The densities of states near the Fermi level shown for the following 17 crystals that contain tellurium were obtained by calculation, with TPSS as the method and VASP as the code. All geometries had been relaxed with r2SCAN+rVV10 prior to the calculations reported here. The mean atomic mass comes from the formula of each crystal rather than from the calculations.

```json
[
  {"crystal": "CrTeO6 (Amm2)", "DOS within 0.2 eV of the Fermi level (states/eV per atom)": 0.16, "mean atomic mass (u)": 34},
  {"crystal": "Cr2TeI2O (Pmm2)", "DOS within 0.2 eV of the Fermi level (states/eV per atom)": 0.48, "mean atomic mass (u)": 84},
  {"crystal": "Sn2TeSe3 (P3m1)", "DOS within 0.2 eV of the Fermi level (states/eV per atom)": 0.52, "mean atomic mass (u)": 100},
  {"crystal": "Sn2Te2SeS (P3m1)", "DOS within 0.2 eV of the Fermi level (states/eV per atom)": 0.43, "mean atomic mass (u)": 101},
  {"crystal": "TiTe2 (P6_3mc)", "DOS within 0.2 eV of the Fermi level (states/eV per atom)": 0.50, "mean atomic mass (u)": 101},
  {"crystal": "VTe2 (P6_3mc)", "DOS within 0.2 eV of the Fermi level (states/eV per atom)": 0.84, "mean atomic mass (u)": 102},
  {"crystal": "MnTe2 (P6_3mc)", "DOS within 0.2 eV of the Fermi level (states/eV per atom)": 0.46, "mean atomic mass (u)": 103},
  {"crystal": "Cd2TeSe (R-3m)", "DOS within 0.2 eV of the Fermi level (states/eV per atom)": 0.29, "mean atomic mass (u)": 108},
  {"crystal": "Cd2TeSe (P4/nmm)", "DOS within 0.2 eV of the Fermi level (states/eV per atom)": 0.28, "mean atomic mass (u)": 108},
  {"crystal": "AlAgSb2Te5 (P3m1)", "DOS within 0.2 eV of the Fermi level (states/eV per atom)": 0.20, "mean atomic mass (u)": 113},
  {"crystal": "PtMoTe2Se2 (Pm)", "DOS within 0.2 eV of the Fermi level (states/eV per atom)": 0.65, "mean atomic mass (u)": 117},
  {"crystal": "GeSb2Te4 (R-3m)", "DOS within 0.2 eV of the Fermi level (states/eV per atom)": 0.34, "mean atomic mass (u)": 118},
  {"crystal": "Re2TeSe3 (P3m1)", "DOS within 0.2 eV of the Fermi level (states/eV per atom)": 1.01, "mean atomic mass (u)": 123},
  {"crystal": "Re2Te2SeS (P3m1)", "DOS within 0.2 eV of the Fermi level (states/eV per atom)": 0.84, "mean atomic mass (u)": 123},
  {"crystal": "SnTe2 (P6_3mc)", "DOS within 0.2 eV of the Fermi level (states/eV per atom)": 0.45, "mean atomic mass (u)": 125},
  {"crystal": "PtWTe2Se2 (Pm)", "DOS within 0.2 eV of the Fermi level (states/eV per atom)": 0.37, "mean atomic mass (u)": 132},
  {"crystal": "PtReTe2Se2 (Pm)", "DOS within 0.2 eV of the Fermi level (states/eV per atom)": 0.51, "mean atomic mass (u)": 132}
]
```

In this table, the mean atomic mass and the density of states near the Fermi level show no clear relation to each other. Taking only the 3 crystals that contain rhenium, the density of states near the Fermi level averages 0.79 states/eV per atom. The remaining crystals average 0.43 states/eV per atom.